Maximum atomic spin moment and maximum gap near the Fermi level for a set of point defects in crystals that contain oxygen

For 10 point defects in crystals that contain oxygen, the maximum atomic spin moment and maximum gap near the Fermi level were calculated with PBEsol using ABINIT. The results are given below. Prior to these calculations, the structures were relaxed with PBE.

| crystal | crystal structure | defect | max. spin moment of an atom (μB) | max. gap near the Fermi level (eV) |
|---|---|---|---|---|
| HfSi3O8 | P2/m | 12.5% N | 0.4 | 0.795 |
| Ta2O5 | Cmmm | 20% N | 0.6 | 0.545 |
| NbPO5 | P4/nmm | Nb vacancy, cell of 27 atoms | 1.2 | 2.536 |
| MgSiO3 | C2/m | Ag-doped, cell of 30 atoms | 0.4 | 2.384 |
| SiO2 | I4_1/amd | 25% N | 0.4 | 4.231 |
| LiAlO2 | P4_12_12 | 12.5% N | 0.7 | 2.965 |
| Si2GeO6 | C2 | 16.7% N | 0.7 | 2.915 |
| ScPO4 | I-4 | Pb-doped, cell of 24 atoms | 0.2 | 4.067 |
| ZrO2 | P2_1/c | 25% Nb | 0.5 | 2.907 |
| LiNbO3 | R-3 | Nb vacancy, cell of 39 atoms | 0.8 | 2.642 |

SiO2 with 25% N shows the largest maximum gap near the Fermi level, 4.231 eV, while Ta2O5 with 20% N shows the smallest maximum gap near the Fermi level, 0.545 eV. Sorting by the maximum gap near the Fermi level does not bring the maximum atomic spin moment into any recognizable order.